Computed maximum atomic spin moment, density and volume per atom of crystals of space group P4/mmm that contain nitrogen

This table collects calculated maximum atomic spin moment, density and volume per atom for 6 crystals of space group P4/mmm that contain nitrogen. The method throughout is r2SCAN, and the program is VASP. Unlike the other columns, the mean atomic mass was not calculated but simply taken from the formula.

| crystal | max. spin moment of an atom (μB) | density (g/cm³) | volume per atom (Å³) | mean atomic mass (u) |
|---|---|---|---|---|
| TiCrN2 | 2.7 | 5.72 | 9.3 | 32.0 |
| TaCrN2 | 3.0 | 10.77 | 10.1 | 65.2 |
| Hf3CrN4 | 3.1 | 12.06 | 11.1 | 80.4 |
| NbCrN2 | 3.1 | 6.99 | 10.3 | 43.2 |
| ZrCrN2 | 3.1 | 6.50 | 10.9 | 42.8 |
| Ti3CrN4 | 2.7 | 5.55 | 9.4 | 31.5 |

The volume per atom ranges from 9.3 Å³ for TiCrN2 to 11.1 Å³ for Hf3CrN4. The maximum atomic spin moment and the volume per atom tend to go together here. Where the maximum atomic spin moment is larger, the volume per atom is mostly larger as well.